This table contains 19 crystals of two elements together with their density and bulk modulus, each calculated with SevenNet-l3i5+D3(BJ) as implemented in SevenNet 0.13.0.

\begin{tabular}{lrr}
\hline
crystal & density (g/cm³) & bulk modulus (GPa) \\
\hline
CsN3 (P4/mmm) & 3.183 & 17 \\
HfO2 (Pca2\_1) & 10.505 & 217 \\
PBr3 (P6\_3) & 3.335 & 8 \\
Sb2Se5 (C2/m) & 5.078 & 15 \\
HgBr (I4/mmm) & 7.582 & 20 \\
Sb2Te3 (R-3m) & 6.625 & 40 \\
Sb2Te3 (Pnma) & 6.579 & 30 \\
HfS2 (CdI2 type) & 6.204 & 46 \\
SiO2 (rutile) & 4.208 & 288 \\
SrO (rock salt) & 5.011 & 86 \\
CdSe (zinc blende) & 5.530 & 49 \\
K2Se (antifluorite) & 2.377 & 18 \\
Mg3As2 (P-3m1) & 3.602 & 60 \\
ZnS (wurtzite) & 4.145 & 75 \\
Sb2Se3 (R-3m) & 6.161 & 48 \\
KN3 (P4/mmm) & 1.956 & 27 \\
SrS (rock salt) & 3.700 & 53 \\
SrSe (rock salt) & 4.600 & 46 \\
ZrS2 (CdI2 type) & 3.903 & 43 \\
\hline
\end{tabular}

Sorting the crystals by bulk modulus does not produce any clear ordering in density. The density ranges from 1.956 g/cm³ for KN3 to 10.505 g/cm³ for HfO2.